Computed basal-plane lattice thermal conductivity at 300 K and lattice parameter a of crystals of space group P4/mmm

We calculated the basal-plane lattice thermal conductivity at 300 K and lattice parameter a of 7 crystals of space group P4/mmm with PET-MAD-S 1.6. The calculations were run in UPET, and the results are collected in the table below. Unlike the other columns, the mean atomic mass was not calculated but simply taken from the formula.

| crystal | mean atomic mass (u) | basal-plane lattice thermal conductivity at 300 K (W/(m K)) | a (Å) |
|---|---|---|---|
| LuBi2ClO4 | 86.55 | 7.3 | 3.831 |
| SrCaO2 | 39.92 | 7.1 | 3.539 |
| YBi2ClO4 | 75.79 | 9.0 | 3.863 |
| CaHgF4 | 52.78 | 3.2 | 3.899 |
| LaBi2ClO4 | 82.04 | 5.5 | 3.957 |
| Mg3BN3 | 17.96 | 19.4 | 3.093 |
| MgZnO2 | 30.42 | 19.4 | 2.996 |

The basal-plane lattice thermal conductivity at 300 K and the lattice parameter a tend to run in opposite directions here. Where the basal-plane lattice thermal conductivity at 300 K is higher, the lattice parameter a is mostly smaller. One exception is YBi2ClO4. Its basal-plane lattice thermal conductivity at 300 K is higher than that of SrCaO2 (9.0 W/(m K) against 7.1 W/(m K)), yet its lattice parameter a is larger (3.863 Å against 3.539 Å).